The table below lists the volume per atom, maximum zone-centre phonon frequency without LO shift, Debye temperature and Young's modulus of 7 crystals of space group Pm, all calculated with PBEsol in Quantum ESPRESSO.

| crystal | volume per atom (Å³) | max. phonon at Γ, no LO shift (cm⁻¹) | elastic Debye temperature (K) | Young's modulus (GPa) |
|---|---|---|---|---|
| B4PN3 | 7.3 | 1079.05 | 1501 | 603.2 |
| MgBe3O4 | 8.0 | 902.74 | 909 | 230.8 |
| ScAl2GaN4 | 11.6 | 738.18 | 659 | 211.1 |
| Al4PN3 | 12.5 | 717.80 | 745 | 208.4 |
| Hf5GeN8 | 15.2 | 873.07 | 308 | 118.1 |
| Mg2ZnCdO4 | 12.9 | 578.34 | 391 | 95.5 |
| Zn3CdSeS3 | 21.2 | 331.31 | 287 | 71.5 |

Crystals with a higher maximum zone-centre phonon frequency without LO shift tend to have a higher Young's modulus as well, though not necessarily without exceptions. One departure concerns Hf5GeN8 and ScAl2GaN4. With 873.07 cm⁻¹, Hf5GeN8 has a higher maximum zone-centre phonon frequency without LO shift than ScAl2GaN4 with 738.18 cm⁻¹, but its Young's modulus is lower: 118.1 GPa compared with 211.1 GPa. Of the crystals listed, 4 contain nitrogen. Their maximum zone-centre phonon frequency without LO shift averages 852.02 cm⁻¹, against 604.13 cm⁻¹ for the remaining ones. B4PN3 has the highest maximum zone-centre phonon frequency without LO shift in the table, at 1079.05 cm⁻¹, and Zn3CdSeS3 has the lowest maximum zone-centre phonon frequency without LO shift, at 331.31 cm⁻¹. The calculations do not establish that every crystal in this set can be made. Some exist only on paper.